For 9 crystals of space group C2/m, the table gives the densities of states near the Fermi level that r2SCAN calculations in VASP yield. A relaxation with PBE precedes these calculations and supplies the structures. The calculations do not produce the mean atomic mass. It follows from the formula.

| crystal | DOS within 0.2 eV of the Fermi level (states/eV per atom) | mean atomic mass (u) |
|---|---|---|
| TiIn6W | 0.480 | 115.1 |
| NbReSi4 | 0.161 | 65.2 |
| CoGe | 0.524 | 65.8 |
| In2Ag3Ge2 | 0.368 | 99.8 |
| TiGa6W | 0.223 | 81.3 |
| PtIr | 1.230 | 193.7 |
| Cr2AuRuO4 | 0.301 | 58.3 |
| TiAl6W | 0.196 | 49.2 |
| W3Mo2 | 0.457 | 148.7 |

As a rule, the mean atomic mass is higher where the density of states near the Fermi level is higher. CoGe runs against this tendency: its density of states near the Fermi level is higher than that of In2Ag3Ge2 (0.524 states/eV per atom against 0.368 states/eV per atom), yet its mean atomic mass is lower (65.8 u against 99.8 u). In the series TiAl6W 0.196 states/eV per atom, TiGa6W 0.223 states/eV per atom, TiIn6W 0.480 states/eV per atom, only one element changes, moving down its group, and the density of states near the Fermi level increases at every step.